The table gives band gap and effective hole mass for 7 crystals that contain zinc, calculated with HLE17 in VASP 6.6.1. The structures used here were relaxed in advance at the HSE06 level. Unlike the other columns, mean atomic mass follows from the formula alone.

```
crystal               band gap (eV)  mean atomic mass (u)  hole mass (mₑ)
ZnSiP2 (I-42d)                 2.34                 38.85            0.38
ZnSiAsP (P-4)                  2.12                 49.84            0.37
ZnSiAsP (I2_12_12_1)           2.07                 49.84            0.33
ZnSiAs2 (I-42d)                1.33                 60.83            0.20
Ba3ZnP2O (P4/mmm)              1.43                 79.33            0.53
Mg2ZnCdTe4 (Cm)                2.12                 92.10            0.55
ZnTe (P6_422)                  0.88                 96.49            0.19
```

Of the crystals listed, Mg2ZnCdTe4 has the largest effective hole mass (0.55 mₑ). The smallest belongs to ZnTe (0.19 mₑ). As a rule, though with exceptions, a crystal with a larger band gap here also has a larger effective hole mass. ZnSiAsP (P-4) goes against this. Its band gap is larger than that of Ba3ZnP2O (2.12 eV against 1.43 eV), yet its effective hole mass is smaller (0.37 mₑ against 0.53 mₑ).